**Crystals that contain boron and their calculated density of states near the Fermi level, density and formation energy**

We calculated the density of states near the Fermi level, density and formation energy of 10 crystals that contain boron using PBEsol as implemented in VASP, and the results are collected in the following table.

| crystal | DOS within 0.2 eV of the Fermi level (states/eV per atom) | density (g/cm³) | formation energy (eV/atom) |
|---|---|---|---|
| FeCuB8 (C2/m) | 0.2 | 4.4 | 0.19 |
| Mo2B (I4/mcm) | 0.7 | 9.4 | -0.36 |
| Co3PdB2 (Fmm2) | 1.2 | 9.2 | -0.15 |
| GaBSbN (R3m) | 0.1 | 6.0 | 0.03 |
| Sn4BS2N (P-3m1) | 0.4 | 6.4 | 0.13 |
| CoWMoB2 (Cmmm) | 0.7 | 11.8 | -0.45 |
| ZrHfB2 (P4/mmm) | 0.6 | 8.6 | -0.41 |
| Fe3PtB2 (Fmm2) | 0.6 | 11.0 | -0.25 |
| Ga3BP2N2 (P3m1) | 0.1 | 4.6 | 0.13 |
| TiTaB2 (R-3m) | 0.4 | 9.0 | -0.54 |

Among the crystals in the table, CoWMoB2 has the highest density (11.8 g/cm³), whereas FeCuB8 has the lowest (4.4 g/cm³). Across the table, the density generally follows the density of states near the Fermi level: where the density of states near the Fermi level is higher, the density is usually higher too. This trend does not hold for every pair, however. Of Co3PdB2 and Fe3PtB2, Co3PdB2 has the higher density of states near the Fermi level (1.2 states/eV per atom against 0.6 states/eV per atom), yet its density (9.2 g/cm³) is lower than that of Fe3PtB2 (11.0 g/cm³). The present calculations say nothing about whether all of these crystals can be made, and some have so far been described only on paper.